**The density of states near the Fermi level and defect formation energy of point defects in crystals that contain copper, calculated**

Calculated values of density of states near the Fermi level and defect formation energy follow for 19 point defects in crystals that contain copper. Method: PBEsol. Program: GPAW.

\begin{tabular}{lrrrr}
\hline
crystal & crystal structure & defect & DOS within 0.4 eV of the Fermi level (states/eV per atom) & defect formation energy (eV) \\
\hline
CdCu3S4 & P3m1 & S vacancy (site 4 of 4), cell of 31 atoms & 0.564 & 0.94 \\
ZrCu5 & F-43m & Zr vacancy, cell of 23 atoms & 0.468 & 3.26 \\
Al4CuRu & I422 & Ru vacancy, cell of 23 atoms & 0.440 & 2.11 \\
Al8Cu2PtRu & C222 & Pt-on-Cu antisite (next to 8 Al and 2 Ru), cell of 36 atoms & 0.414 & -1.20 \\
Hf2Al3Cu & Cm & Hf vacancy (site 2 of 2), cell of 35 atoms & 0.412 & 2.71 \\
TiCu4As2P2 & P4/mmm & Ti vacancy, cell of 35 atoms & 0.396 & 3.07 \\
NiCu7 & Fm-3m & Cu vacancy (next to 12 Cu), cell of 31 atoms & 0.388 & 1.21 \\
Cu3Pd & P4/mmm & Pd-on-Cu antisite (site 2 of 2), −2\% biaxial strain in the (001) plane, cell of 32 atoms & 0.377 & 0.20 \\
ZnCuSe2 & R3m & Se-on-Cu antisite, cell of 28 atoms & 0.372 & 0.88 \\
Al3Cu & P-3m1 & Al vacancy (next to 9 Al and 3 Cu), cell of 35 atoms & 0.365 & 0.89 \\
Al2Cu & Pmmm & Al vacancy (next to 10 Al and 2 Cu), cell of 35 atoms & 0.333 & 0.53 \\
Al4CuAu & Cccm & Al-on-Cu antisite, cell of 36 atoms & 0.326 & 0.57 \\
SrLaCuO4 & I4mm & La vacancy, cell of 34 atoms & 0.296 & 10.19 \\
CuS & P6\_3/mmc & Cu-on-S antisite (5-fold site), cell of 36 atoms & 0.289 & 3.09 \\
Al2CuS4 & – & S vacancy (next to 3 Cu), sheet, cell of 27 atoms & 0.270 & 0.25 \\
ZrCuSiP & P4/nmm & Zr vacancy, cell of 31 atoms & 0.261 & 4.84 \\
SrCuP & P6\_3/mmc & P vacancy, cell of 23 atoms & 0.261 & 3.67 \\
CuAsS & Pnma & S vacancy, cell of 23 atoms & 0.112 & 2.07 \\
Cu3AgAs4S4 & Pm & S vacancy (site 2 of 4), cell of 23 atoms & 0.093 & 2.14 \\
\hline
\end{tabular}

The density of states near the Fermi level ranges from 0.093 states/eV per atom for the S vacancy in Cu3AgAs4S4 to 0.564 states/eV per atom for the S vacancy in CdCu3S4. The defect formation energy and the density of states near the Fermi level show no obvious connection here. For the Ru vacancy in Al4CuRu and the S vacancy in Cu3AgAs4S4 the defect formation energy is nearly equal, 2.11 eV against 2.14 eV, whilst the density of states near the Fermi level is 0.440 states/eV per atom against 0.093 states/eV per atom. Each defect is neutral, and its energy assumes that atoms come from or go to the pure elements.